The table below lists the formation energy, bulk modulus and shear modulus of 7 crystals of space group C2/m. All values were calculated with PET-MAD-S 1.6 using UPET.

| crystal | formation energy (eV/atom) | bulk modulus (GPa) | shear modulus (GPa) |
|---|---|---|---|
| Hg3Os4Si3 | 0.21 | 135.4 | 42 |
| Nb2W3 | -0.04 | 183.0 | 82 |
| Ti2W3 | -0.11 | 191.3 | 70 |
| WMoSi2Ge2 | -0.15 | 184.6 | 157 |
| Na4AuBiS4 | -0.81 | 32.0 | 10 |
| Sc2AlIn3N6 | -0.88 | 207.2 | 121 |
| ZrTaNbN3 | -1.37 | 238.1 | 90 |

Crystals with a higher bulk modulus tend to have a higher shear modulus as well. We should not read too much into this tendency. For ZrTaNbN3 the bulk modulus is 238.1 GPa and for WMoSi2Ge2 it is 184.6 GPa, so ZrTaNbN3 has the higher bulk modulus. Its shear modulus, however, is lower, at 90 GPa against 157 GPa.

The bulk modulus ranges from 32.0 GPa for Na4AuBiS4 to 238.1 GPa for ZrTaNbN3. Nb2W3 and WMoSi2Ge2 have nearly the same bulk modulus (183.0 GPa and 184.6 GPa), but clearly different shear moduli: 82 GPa and 157 GPa.